## Films that contain nitrogen compared by electron affinity and ionisation energy

Here are 7 films that contain nitrogen with their electron affinity and ionisation energy. Every value comes from a PBEsol calculation in SIESTA 5.4.2. Before these calculations, the structures had been relaxed with PBE.

```
crystal         crystal structure                     film  electron affinity (eV)  ionisation energy (eV)
BN(11-20)                wurtzite                    3.8 Å                     4.2                     6.3
Si3N4(0001)                P6_3/m                    5.9 Å                     3.9                     6.1
GaAlN2(11-20)                P3m1                    9.5 Å                     3.6                     5.8
Ga3AlN4(11-20)               P3m1                    4.8 Å                     4.1                     5.5
ScGaN2(11-20)                P3m1                    8.5 Å                     2.3                     4.2
LuScN2(001)                     –  10 Å, Sc at the surface                     3.5                     3.6
YSc2N3(010)                  Immm                    7.0 Å                     3.0                     3.1
```

The electron affinity spans from ScGaN2(11-20), at 2.3 eV, to BN(11-20), at 4.2 eV. Sort by ionisation energy and the electron affinity mostly climbs along, though a few crystals step out of line. Compare Si3N4(0001) and Ga3AlN4(11-20). The ionisation energy of Si3N4(0001) is higher (6.1 eV against 5.5 eV), but its electron affinity is smaller (3.9 eV against 4.1 eV). The 3 crystals that contain scandium have a mean electron affinity of 2.9 eV. For the others it is 4.0 eV.